Crystals of space group Fm-3m: volume per atom, band gap and shortest interatomic distance

Calculated with PBEsol in the unnamed code, the volume per atom, band gap and shortest interatomic distance of 9 crystals of space group Fm-3m are summarized in the following table. Unlike the other columns, the mean atomic mass is obtained from the formula rather than from the calculations.

```
crystal,volume per atom (Å³),band gap (eV),shortest distance (Å),mean atomic mass (u)
WTe2,23.66,0.00,2.846,146
Al2Pt,17.09,0.00,2.553,83
NiSi2,13.05,0.00,2.334,38
In2Au,23.31,0.00,2.831,142
Zn6Mo,15.54,0.00,2.679,70
Mg2Sn,25.60,0.00,2.922,56
Rb2LiTlBr6,31.61,0.58,2.673,86
Rb3P,34.62,0.59,3.556,72
Cs2HfI6,42.50,2.02,2.828,134
```

Cs2HfI6 shows the largest volume per atom in the set, 42.50 Å³, and NiSi2 the smallest, 13.05 Å³. Crystals with a larger band gap tend to have a larger volume per atom as well.